We calculated the elastic constant C44 and elastic constant C13 of 14 crystals that contain tantalum with PET-OMat-S, running the calculations in UPET. The table gathers the results.

| crystal | C44 (GPa) | C13 (GPa) |
|---|---|---|
| TaWSe8 (P422) | 20.30 | 19.77 |
| TaNbSe8 (P422) | 28.92 | 17.20 |
| TaAl2C2 (P6_3/mmc) | 35.83 | 93.49 |
| Ta2NbSiC2 (I4mm) | 52.18 | 111.39 |
| Ta2CoRu (P4/mmm) | 64.98 | 215.36 |
| TaNb3Mo2C3 (P3m1) | 78.11 | 149.84 |
| Sr2TaVO6 (P4/mmm) | 80.73 | 80.71 |
| TiTaN (P3m1) | 85.54 | 124.25 |
| Ta2CoNiSi2 (R3m) | 94.50 | 136.27 |
| TaMo2 (CdI2 type) | 98.94 | 184.14 |
| TaMoC2 (P4/mmm) | 123.60 | 168.61 |
| Ta3P2C (R32) | 127.20 | 165.56 |
| Ta2Nb2CN2 (I-4m2) | 151.58 | 147.56 |
| Ta3Nb2C5 (R-3m) | 203.63 | 215.28 |

Start by finding the ends of the range. Ta2CoRu has the highest elastic constant C13 in the table, 215.36 GPa, and TaNbSe8 has the lowest elastic constant C13, 17.20 GPa. There is a tendency here, though not a strict law. A higher elastic constant C13 generally goes with a higher elastic constant C44. Ta2CoRu and Ta2Nb2CN2 run against this tendency. Ta2CoRu has the higher elastic constant C13 of the two (215.36 GPa and 147.56 GPa), while its elastic constant C44 is lower (64.98 GPa and 151.58 GPa). Even with nearly equal elastic constant C13, at 149.84 GPa for TaNb3Mo2C3 and 147.56 GPa for Ta2Nb2CN2, the two crystals differ clearly in elastic constant C44, which is 78.11 GPa and 151.58 GPa.